Computed density and formation energy of crystals of space group P-3m1

The density and formation energy of 11 crystals of space group P-3m1 were calculated with optB86b-vdW in VASP and are gathered in the table that follows.

<table>
<tr><th>crystal</th><th>density (g/cm³)</th><th>formation energy (eV/atom)</th></tr>
<tr><td>BeS</td><td>2.17</td><td>-1.109</td></tr>
<tr><td>SrAl2Si2</td><td>2.92</td><td>-0.341</td></tr>
<tr><td>Y3Mg2In</td><td>4.53</td><td>-0.282</td></tr>
<tr><td>Y3Mg2Sn</td><td>4.61</td><td>-0.375</td></tr>
<tr><td>WSnS4</td><td>5.94</td><td>-0.521</td></tr>
<tr><td>GaTlTeSe</td><td>6.59</td><td>-0.193</td></tr>
<tr><td>Mn3CdTe4</td><td>6.72</td><td>-0.081</td></tr>
<tr><td>Ti2TaC3</td><td>8.28</td><td>-0.915</td></tr>
<tr><td>K2Hg7</td><td>9.34</td><td>-0.232</td></tr>
<tr><td>ZrTa</td><td>11.19</td><td>0.245</td></tr>
<tr><td>Hf3C2N</td><td>13.07</td><td>-1.436</td></tr>
</table>

No crystal here exceeds Hf3C2N in density, and none falls below BeS, whose value of 2.17 g/cm³ compares with 13.07 g/cm³ for Hf3C2N. Within this table there is no discernible connection between the formation energy and the density.